# Young's modulus and band gap for a set of crystals of space group P1

The table below lists the Young's modulus and band gap of 8 crystals of space group P1, calculated with PBEsol in the unnamed plane-wave code.

```
crystal       Young's modulus (GPa)  band gap (eV)
Si6GeSn2C3                   118.53          0.000
Si6Ge3Sn2C                   121.73          0.000
Cd2SiGeAs3P                   83.53          0.437
AlGa4InAs3P3                 107.43          0.874
Mg4SiGeSn2N8                 188.00          2.038
Li2AlInSeS3                   46.55          2.632
Si2GeSnO8                     40.65          3.185
SiGe3N4O2                    160.34          3.235
```

Similar band gap does not mean similar Young's modulus here: Si2GeSnO8 and SiGe3N4O2 are at 3.185 eV and 3.235 eV in band gap, but at 40.65 GPa and 160.34 GPa in Young's modulus. Within this table, Young's modulus cannot be predicted from band gap in any evident way.

The band gaps given here were calculated with PBEsol, which typically yields values below the measured ones.